### Table of Fermi velocity, density of states near the Fermi level and volume per atom for crystals of space group R-3m

For 11 crystals of space group R-3m, Fermi velocity, density of states near the Fermi level and volume per atom were calculated with LDA using VASP. The results are listed below. The mean atomic mass column is derived from the formula and was not calculated.

```
crystal  mean Fermi velocity (×10⁵ m/s)  DOS within 0.2 eV of the Fermi level (states/eV per atom)  volume per atom (Å³)  mean atomic mass (u)
ZrCrN2                             5.22                                                        0.2                  9.82                    43
Al2SbP                             8.78                                                        0.4                 19.06                    52
AlRu                               4.47                                                        0.7                 13.54                    64
TiMo                               4.39                                                        1.2                 15.28                    72
Ga2SbP                             9.61                                                        0.4                 19.26                    73
NbSe2                              4.83                                                        0.6                 21.06                    84
InCu                              12.09                                                        0.4                 16.77                    89
In2SbP                             8.18                                                        0.5                 23.28                    96
NiPt                               3.21                                                        1.6                 12.74                   127
PdPt                               3.60                                                        1.8                 14.49                   151
Pt                                 3.58                                                        1.8                 14.91                   195
```

The table shows a tendency for Fermi velocity to be lower where density of states near the Fermi level is higher. Al2SbP and ZrCrN2 run against this tendency. Al2SbP has the higher density of states near the Fermi level, 0.4 states/eV per atom against 0.2 states/eV per atom, yet its Fermi velocity is higher: 8.78 ×10⁵ m/s against 5.22 ×10⁵ m/s. Values of Fermi velocity range from 3.21 ×10⁵ m/s for NiPt to 12.09 ×10⁵ m/s for InCu. Calculated volumes with LDA usually fall slightly below measured ones. Densities are correspondingly slightly too high.